## Table of distance to the site's neighbours and change in volume per atom for point defects in crystals that contain nitrogen

Below are 10 point defects in crystals that contain nitrogen with their distance to the site's neighbours and change in volume per atom. The values come from calculations with PBEsol, run in VASP.

| crystal | crystal structure | defect | mean distance to neighbours (Å) | change in volume (%) |
|---|---|---|---|---|
| Sc3AlN4 | R-3m | 25% S | 2.5482 | 12.594 |
| Ga3As2N | P3m1 | Se-doped, cell of 24 atoms | 2.4886 | 0.825 |
| Zr3CN2 | P-6m2 | P-doped, cell of 36 atoms | 2.4520 | 2.125 |
| Ti6C5N | P-3m1 | 16.7% Hf | 2.2454 | 4.063 |
| GaIn2N3 | Cm | 25% Pb | 2.2398 | 4.467 |
| Ga5InN6 | R3 | 20% Zn | 1.9948 | 0.494 |
| Al3Ga3P2N4 | Cm | 25% C | 1.9619 | -4.979 |
| Ge3N4 | I-43d | 6.25% O | 1.9320 | 1.790 |
| SiGe5N8 | Pm | 10% Al | 1.8554 | 0.354 |
| GaB4P2N3 | R3m | Al-doped, cell of 40 atoms | 1.8239 | -0.359 |

Where the distance to the site's neighbours is larger, the change in volume per atom is mostly larger as well. An exception is Se-doped Ga3As2N. It has a larger distance to the site's neighbours than GaIn2N3 with 25% Pb (2.4886 Å and 2.2398 Å), yet a smaller change in volume per atom (0.825 % and 4.467 %). Ga5InN6 with 20% Zn against Ge3N4 with 6.25% O is a further exception. For Ga5InN6 with 20% Zn the distance to the site's neighbours is 1.9948 Å, for Ge3N4 with 6.25% O it is 1.9320 Å, so Ga5InN6 with 20% Zn has the larger distance to the site's neighbours. The change in volume per atom of Ga5InN6 with 20% Zn is 0.494 %, which is smaller than 1.790 %. Sc3AlN4 with 25% S has the largest distance to the site's neighbours in the table, 2.5482 Å. Al-doped GaB4P2N3 has the smallest distance to the site's neighbours, 1.8239 Å.